## Work function and net spin moment per atom across films that contain iron

I calculated the work function and net spin moment per atom for 15 films that contain iron with r2SCAN, using VASP, and put the results in the table below. The atomic positions and cells were relaxed with PBEsol first, and the calculations here were run on those structures.

```
crystal	crystal structure	film	work function (eV)	net moment per atom (μB)
FeB4(010)	Pnnm	5.3 Å	5.947	0.210
FeNiB2(010)	Pmc2_1	3.9 Å	5.117	0.544
FeNi2Pd2Pt(100)	C2	8.7 Å	5.011	0.967
FePd3(111)	Cu3Au type	11.0 Å	4.953	1.129
Fe3NiP2(100)	Pmn2_1	3.5 Å	4.501	1.307
InFe(001)	–	7 Å, Fe at the surface	4.356	1.383
FeNiPt(11-20)	P3m1	6.6 Å	4.568	1.417
FeNi2(001)	P2/m	6.0 Å	5.066	1.479
MnFe2NiPt2(110)	P4/mmm	7.6 Å	4.733	1.990
MnFeNiPd(110)	P4mm	7.6 Å	4.439	2.045
Fe3Ni2(0001)	R-3m	4.0 Å	4.513	2.046
FeCo(001)	P2/c	5.7 Å	4.264	2.403
Fe3Co2(010)	Fmmm	3.9 Å	4.849	2.454
Mn2Fe5Co3(110)	–	10 Å, Mn at the surface	4.470	2.701
Mn2FeNi(110)	P4/mmm	4.0 Å	4.111	2.865
```

The work function ranges from 4.111 eV for Mn2FeNi(110) up to 5.947 eV for FeB4(010). The net spin moment per atom and the work function tend to move in opposite directions here. Where the net spin moment per atom is larger, the work function is usually smaller. Fe3Co2(010) doesn't fit that tendency. Its net spin moment per atom is larger than that of InFe(001) (2.454 μB against 1.383 μB), yet its work function is larger (4.849 eV against 4.356 eV).